What the table holds is the work function and surface energy of 11 films with (010) faces, and every value comes from a PBEsol calculation run in VASP.

```
crystal       crystal structure    film  work function (eV)  surface energy (J/m²)
NbWMo(010)                 Fmm2   6.8 Å                4.77                  3.149
CoNiRu(010)                Imm2   3.5 Å                5.13                  3.093
HfTiN(010)                 Cmmm  11.2 Å                3.62                  2.848
HfTiSi4(010)               Amm2   7.2 Å                4.55                  2.166
Cu2Pt(010)               P2_1/m   5.4 Å                4.91                  2.084
Co2CuAg(010)                 Cm   5.2 Å                4.43                  1.851
TiSe(010)                  Pnma   6.8 Å                4.05                  1.186
Mg2Cu(010)                 Fddd   4.5 Å                3.63                  1.054
CaMgSi(010)                Pnma   4.4 Å                2.79                  0.974
Ta2S5(010)                 Pmmn  14.6 Å                5.37                  0.580
InSn(010)                  C2/m   5.1 Å                4.12                  0.477
```

Knowing the work function of one of these crystals wouldn't let us guess its surface energy with any confidence. Of all the crystals here, Ta2S5(010) gives the largest work function, 5.37 eV, and CaMgSi(010) the smallest work function, 2.79 eV. A pair worth pointing out is HfTiN(010) and Mg2Cu(010), whose work function is nearly equal at 3.62 eV and 3.63 eV while their surface energy clearly isn't, at 2.848 J/m² and 1.054 J/m².